The table below lists change in volume per atom and distance to the site's neighbours for 6 point defects in crystals that contain nickel. All values were calculated with PET-OMat-S in UPET.

```
crystal     crystal structure    defect  change in volume (%)  mean distance to neighbours (Å)
VNiPt                    Imm2    20% Li                   0.6                           2.6778
Co2NiIr                  P3m1    25% Li                   0.3                           2.5979
Ni7Pt                    C2/m  7.14% Pd                   2.5                           2.5924
CoNi2PtSi4                 Pm  12.5% Ga                   1.5                           2.5481
MnFe3Ni2               P4/mmm    25% Cu                   1.0                           2.5333
FeNiB2                  I-4m2    10% Cu                   0.5                           2.2132
```

For change in volume per atom, Ni7Pt with 7.14% Pd is at the top with 2.5 %. Co2NiIr with 25% Li is at the bottom with 0.3 %. Change in volume per atom and distance to the site's neighbours don't seem to be related here in any clear way. The mean change in volume per atom is 1.5 % for the 3 crystals that contain platinum. It is 0.6 % for all others.